The effective hole mass, shear modulus and elastic constant C44 of crystals that contain antimony from calculations

Below, the table shows the effective hole mass, shear modulus and elastic constant C44 of 9 crystals that contain antimony, as we calculate them with rev-vdW-DF2 in CP2K.

| crystal | hole mass (mₑ) | shear modulus (GPa) | C44 (GPa) |
|---|---|---|---|
| Ag2PbSbI (P3m1) | 0.33 | 5.7 | 4.40 |
| K2Pb2SbP (P3m1) | 0.27 | 12.3 | 13.82 |
| K2Sn2SbP (P3m1) | 0.27 | 15.4 | 16.01 |
| BaLiSb (P-6m2) | 0.15 | 21.4 | 16.84 |
| ScSbTeSe2 (R3m) | 0.21 | 25.0 | 22.77 |
| BaMg2Sb2 (P-3m1) | 0.19 | 24.0 | 25.50 |
| GeBiSbTe4 (R3m) | 0.08 | 22.7 | 28.28 |
| GeSb2Se4 (R3m) | 0.16 | 24.3 | 28.44 |
| ScPtSb (half-Heusler) | 0.20 | 53.4 | 60.20 |

Of all the crystals here, Ag2PbSbI shows the largest effective hole mass, at 0.33 mₑ, while GeBiSbTe4 shows the smallest effective hole mass, at 0.08 mₑ. Most crystals follow one pattern here: the larger the effective hole mass, the lower the elastic constant C44. ScPtSb does not follow this trend. Its effective hole mass is larger than that of BaLiSb (0.20 mₑ against 0.15 mₑ), but its elastic constant C44 is higher (60.20 GPa against 16.84 GPa).